Calculated density of states near the Fermi level and Debye temperature for crystals of space group Pm-3m that contain phosphorus

This table covers 6 crystals of space group Pm-3m that contain phosphorus. It shows density of states near the Fermi level and Debye temperature. These were computed with PBEsol, using VASP.

```
crystal  DOS within 0.2 eV of the Fermi level (states/eV per atom)  elastic Debye temperature (K)
Y3InP4                                                        0.22                            377
Mg3GaP                                                        0.53                            332
Y3AlP4                                                        0.19                            429
La3AlP                                                        0.66                            253
Ca3GeP                                                        0.91                            324
Lu3InP                                                        0.36                            257
```

- Debye temperature and density of states near the Fermi level tend to move in opposite directions. Where the Debye temperature is higher, the density of states near the Fermi level is usually lower.
- Compare Mg3GaP with Lu3InP. Mg3GaP has the higher Debye temperature: 332 K against 257 K. Its density of states near the Fermi level is higher, though: 0.53 states/eV per atom against 0.36 states/eV per atom.
- Ca3GeP has the highest density of states near the Fermi level, at 0.91 states/eV per atom. Y3AlP4 has the lowest, at 0.19 states/eV per atom.